Below are calculated maximum shift of a host atom, outward shift of the neighbours and defect formation energy for 12 point defects in crystals that contain silicon. Method: PBEsol, program: GPAW.

```
crystal   crystal structure                                                      defect  max. shift of a host atom (Å)  mean outward shift of neighbours (Å)  defect formation energy (eV)
Si5Ge7                   R3                  Si vacancy (site 5 of 5), cell of 23 atoms                          0.515                                  -0.3                          2.48
Si3Ge2Sn               P3m1                  Ge vacancy (site 1 of 2), cell of 23 atoms                          0.315                                  -0.3                          2.31
Si15Ge                 Amm2                 Si vacancy (site 3 of 11), cell of 31 atoms                          0.249                                  -0.2                          3.33
TiSi3C4                 R3m                   C vacancy (site 1 of 4), cell of 31 atoms                          0.184                                   0.0                          1.98
YNbSi4                 Amm2                                Nb vacancy, cell of 29 atoms                          0.184                                  -0.1                          2.81
Ru4SiGe3                 R3                         Ge-on-Si antisite, cell of 32 atoms                          0.052                                   0.0                          0.65
YAlSi                  Cmcm                          Al-on-Y antisite, cell of 36 atoms                          0.125                                   0.0                          3.05
Si2GeC                 P3m1                   C vacancy (site 1 of 2), cell of 31 atoms                          1.153                                  -0.2                          1.07
Co4Si3Ge                 R3  Co vacancy (next to 6 Co, 1 Ge and 6 Si), cell of 31 atoms                          0.115                                   0.0                          1.53
SiGe3                  C2/m        Ge vacancy (next to 2 Ge and 2 Si), cell of 31 atoms                          0.498                                  -0.4                          2.97
Si5Sn3                 Amm2        Sn vacancy (next to 3 Si and 1 Sn), cell of 31 atoms                          2.035                                  -0.6                          2.08
TiSiC2                 P3m1                         Ti-on-Si antisite, cell of 36 atoms                          0.168                                   0.1                         -0.51
```

As a rule, though with exceptions, the maximum shift of a host atom is smaller where the outward shift of the neighbours is larger. This does not hold for the Ti-on-Si antisite in TiSiC2 and the Ge-on-Si antisite in Ru4SiGe3, though: the outward shift of the neighbours of the Ti-on-Si antisite in TiSiC2 is larger (0.1 Å compared with 0.0 Å), yet its maximum shift of a host atom is larger than that of the Ge-on-Si antisite in Ru4SiGe3 (0.168 Å compared with 0.052 Å). The largest maximum shift of a host atom belongs to the Sn vacancy in Si5Sn3 (2.035 Å), the smallest to the Ge-on-Si antisite in Ru4SiGe3 (0.052 Å). All defects here are neutral. Their energies are for atoms exchanged with the pure elements.